**Calculated maximum atomic spin moment and maximum gap near the Fermi level of nitrogen-doped crystals that contain oxygen**

This table gives the maximum atomic spin moment and maximum gap near the Fermi level of 9 nitrogen-doped crystals that contain oxygen, as obtained from PBE calculations carried out in SIESTA. The crystal structures used here had been relaxed beforehand with PBEsol.

```
crystal,crystal structure,defect,max. spin moment of an atom (μB),max. gap near the Fermi level (eV)
Ba2ZrTiO6,P4mm,"N-doped, cell of 40 atoms",0.72,1.8
SiO2,rutile,"N-doped, cell of 24 atoms",0.76,4.1
MgTiO3,C2/m,"N-doped, cell of 30 atoms",0.67,1.4
LiInO2,R-3m,"N-doped, cell of 28 atoms",0.62,1.3
AlGaO3,R3,"N-doped, cell of 40 atoms",0.63,2.5
ZnO,wurtzite,"N-doped, cell of 36 atoms",0.34,0.8
HfGeO4,I4_1/a,"N-doped, cell of 24 atoms",0.76,2.7
Nb2O5,Pbam,"N-doped, cell of 28 atoms",0.62,1.1
Al2O3,R-3c,"N-doped, cell of 40 atoms",0.65,4.4
```

In most cases, a larger maximum gap near the Fermi level goes together with a larger maximum atomic spin moment. A comparison of N-doped AlGaO3 with N-doped MgTiO3 runs against this tendency: N-doped AlGaO3 has a larger maximum gap near the Fermi level (2.5 eV against 1.4 eV), and yet its maximum atomic spin moment, 0.63 μB, is smaller than the 0.67 μB of N-doped MgTiO3. Of all entries, N-doped Al2O3 shows the largest maximum gap near the Fermi level, at 4.4 eV, while N-doped ZnO shows the smallest maximum gap near the Fermi level, at 0.8 eV.